**Calculated gap between filled and empty levels, distance to the site's neighbours and change in volume per atom of point defects in crystals that contain cadmium**

Calculations with the unnamed plane-wave code at the HSE06 level yielded the gap between filled and empty levels, distance to the site's neighbours and change in volume per atom reported below for 18 point defects in crystals that contain cadmium.

<table>
<tr><th>crystal</th><th>crystal structure</th><th>defect</th><th>gap between filled and empty levels (eV)</th><th>mean distance to neighbours (Å)</th><th>change in volume (%)</th></tr>
<tr><td>Cd2SnO4</td><td>Pbam</td><td>Al-doped, cell of 28 atoms</td><td>0.34</td><td>1.95</td><td>-2.59</td></tr>
<tr><td>CdCN2</td><td>R-3m</td><td>Al-doped, cell of 32 atoms</td><td>0.00</td><td>2.04</td><td>-2.87</td></tr>
<tr><td>Mg2CdSeS2</td><td>Cmc2_1</td><td>Be-doped, cell of 36 atoms</td><td>3.35</td><td>2.21</td><td>-2.42</td></tr>
<tr><td>BeCdGe2As4</td><td>I-4</td><td>Si-doped, cell of 40 atoms</td><td>1.12</td><td>2.39</td><td>-0.49</td></tr>
<tr><td>CdSiP2</td><td>I-42d</td><td>25% Zn</td><td>2.01</td><td>2.44</td><td>-2.50</td></tr>
<tr><td>Al4CdP4Se</td><td>R3m</td><td>S-doped, cell of 40 atoms</td><td>2.35</td><td>2.48</td><td>-0.62</td></tr>
<tr><td>CdSe</td><td>wurtzite</td><td>4.17% Zn</td><td>1.55</td><td>2.50</td><td>-0.93</td></tr>
<tr><td>CdGeAs2</td><td>I-42d</td><td>Ag-doped, cell of 40 atoms</td><td>0.00</td><td>2.58</td><td>-0.50</td></tr>
<tr><td>CdP2</td><td>Pna2_1</td><td>Hg-doped, cell of 24 atoms</td><td>2.08</td><td>2.59</td><td>-0.23</td></tr>
<tr><td>CdTe</td><td>wurtzite</td><td>Cu-doped, cell of 36 atoms</td><td>0.00</td><td>2.63</td><td>-1.84</td></tr>
<tr><td>Mg2CdSe3</td><td>Cc</td><td>16.7% As</td><td>0.87</td><td>2.65</td><td>0.62</td></tr>
<tr><td>GaCdSbSe</td><td>R3m</td><td>25% Ag</td><td>0.00</td><td>2.66</td><td>-1.26</td></tr>
<tr><td>CdS</td><td>wurtzite</td><td>Ca-doped, cell of 36 atoms</td><td>2.30</td><td>2.69</td><td>1.12</td></tr>
<tr><td>Zn4CdTe4Se</td><td>Imm2</td><td>Ag-doped, cell of 50 atoms</td><td>0.00</td><td>2.72</td><td>-0.41</td></tr>
<tr><td>CdAg2GeTe4</td><td>I-42m</td><td>Sb-doped, cell of 32 atoms</td><td>0.00</td><td>2.85</td><td>1.87</td></tr>
<tr><td>Mg2CdHgTe4</td><td>P3m1</td><td>In-doped, cell of 32 atoms</td><td>0.00</td><td>2.90</td><td>1.25</td></tr>
<tr><td>GaCd2AgTe4</td><td>I-42m</td><td>Sn-doped, cell of 32 atoms</td><td>0.00</td><td>2.91</td><td>2.05</td></tr>
<tr><td>Cd2Sn2Sb3P</td><td>C2</td><td>25% Bi</td><td>0.00</td><td>2.99</td><td>2.49</td></tr>
</table>

Of all entries, Cd2Sn2Sb3P with 25% Bi shows the largest distance to the site's neighbours, 2.99 Å, and Al-doped Cd2SnO4 the smallest, 1.95 Å. Across the table, the distance to the site's neighbours generally follows the change in volume per atom: where the change in volume per atom is larger, the distance to the site's neighbours is usually larger too.

This trend does not hold for every pair, however. Of Si-doped BeCdGe2As4 and Cu-doped CdTe, Si-doped BeCdGe2As4 has the larger change in volume per atom (-0.49 % against -1.84 %), yet its distance to the site's neighbours (2.39 Å) is smaller than that of Cu-doped CdTe (2.63 Å). A further exception concerns Ag-doped CdGeAs2 and GaCdSbSe with 25% Ag: although Ag-doped CdGeAs2 has the larger change in volume per atom (-0.50 % against -1.26 %), its distance to the site's neighbours of 2.58 Å is smaller than the 2.66 Å found for GaCdSbSe with 25% Ag. Averaged over the 5 crystals that contain tellurium, the distance to the site's neighbours is 2.80 Å, compared with 2.47 Å for the others.